### Table of substitution energy, distance to the site's neighbours and maximum gap near the Fermi level for point defects in crystals that contain oxygen

The following data cover 14 point defects in crystals that contain oxygen. For each, the table gives the substitution energy, distance to the site's neighbours and maximum gap near the Fermi level, calculated with HSE06 in the unnamed code.

| crystal | crystal structure | defect | substitution energy (eV) | mean distance to neighbours (Å) | max. gap near the Fermi level (eV) |
|---|---|---|---|---|---|
| Si2N2O | Cmc2_1 | H-doped, cell of 60 atoms | 6.913 | 1.72 | 3.400 |
| ZrO2 | P2_1/c | Au-doped, cell of 24 atoms | 13.316 | 2.22 | 1.928 |
| SrRuTeO6 | P312 | F-doped, cell of 27 atoms | -0.463 | 2.20 | 1.414 |
| ZrSiO4 | I4_1/amd | Cr-doped, cell of 48 atoms | 3.768 | 1.73 | 3.695 |
| Ba2LaTaO6 | R-3 | Se-doped, cell of 30 atoms | 3.257 | 2.70 | 3.703 |
| SiO2 | P3_221 | Pd-doped, cell of 54 atoms | 11.931 | 1.89 | 3.775 |
| MgAl2O4 | Cmcm | P-doped, cell of 70 atoms | 9.749 | 2.25 | 2.417 |
| Sr3Ti2O7 | I4/mmm | P-doped, cell of 48 atoms | 7.868 | 2.34 | 1.498 |
| In2O3 | R-3c | Au-doped, cell of 30 atoms | 5.911 | 2.21 | 1.544 |
| CaMoO4 | I4_1/a | P-doped, cell of 24 atoms | 6.396 | 2.23 | 1.557 |
| YGaO3 | Pnma | P-doped, cell of 40 atoms | 8.010 | 2.44 | 2.041 |
| TaBiO4 | P-1 | Ge-doped, cell of 24 atoms | 1.307 | 2.43 | 1.980 |
| CuScO2 | P6_3/mmc | Y-doped, cell of 32 atoms | 0.392 | 2.23 | 3.623 |
| LiNbO3 | R3c | Au-doped, cell of 40 atoms | 5.757 | 2.55 | 3.647 |

For these crystals the maximum gap near the Fermi level and the distance to the site's neighbours appear unrelated, at least in any way that is clear from the table. A mean maximum gap near the Fermi level of 3.623 eV is found for the 3 crystals that contain silicon, against 2.305 eV for all other crystals in the table.

A similar maximum gap near the Fermi level does not guarantee a similar distance to the site's neighbours. For Cr-doped ZrSiO4 and Y-doped CuScO2 the maximum gap near the Fermi level is 3.695 eV and 3.623 eV, while the distance to the site's neighbours is 1.73 Å and 2.23 Å. Of the crystals listed, Pd-doped SiO2 has the largest maximum gap near the Fermi level, at 3.775 eV, and F-doped SrRuTeO6 has the smallest maximum gap near the Fermi level, at 1.414 eV. Defect energies in this table are for neutral defects, with atoms exchanged with the pure elements.